## Computed minimum direct gap and electron affinity in films that contain tin

The table below lists the minimum direct gap and electron affinity of 12 films that contain tin, which I calculated with LDA in CP2K. Before these runs, the structures had already been relaxed with r2SCAN.

```
crystal            crystal structure              film  minimum direct gap (eV)  electron affinity (eV)
SiSn(11-20)                 wurtzite   6.3 Å, H-capped                     2.38                     3.1
Ge3Sn(10-10)                   P-3m1   3.6 Å, H-capped                     1.16                     3.4
Si3GeSn2(100)                   Imm2   8.2 Å, H-capped                     0.68                     3.7
Sn2Pb3Se4S(11-20)                R3m             8.5 Å                     0.96                     3.8
Si3Sn(100)                      P2/m  11.4 Å, H-capped                     0.66                     4.0
Cs2SnCl6(111)                  Fm-3m            17.9 Å                     2.56                     4.3
GeSn5C4(11-20)                   R3m             3.7 Å                     0.79                     4.4
Cu2SnTe3(100)                   Imm2             4.3 Å                     0.32                     4.4
MgSnAs2(110)                   I-42d            10.8 Å                     0.95                     4.5
ZnSnO3(0001)                     R-3             4.7 Å                     2.51                     4.7
Cs2SnBr6(111)                  Fm-3m             6.2 Å                     1.69                     4.9
SnSeS(110)                      Imma            10.6 Å                     0.48                     5.5
```

Of all the crystals in the table, SnSeS(110) came out with the largest electron affinity, 5.5 eV, while SiSn(11-20) came out with the smallest electron affinity, 3.1 eV. The minimum direct gap did not follow the electron affinity in any clear way here.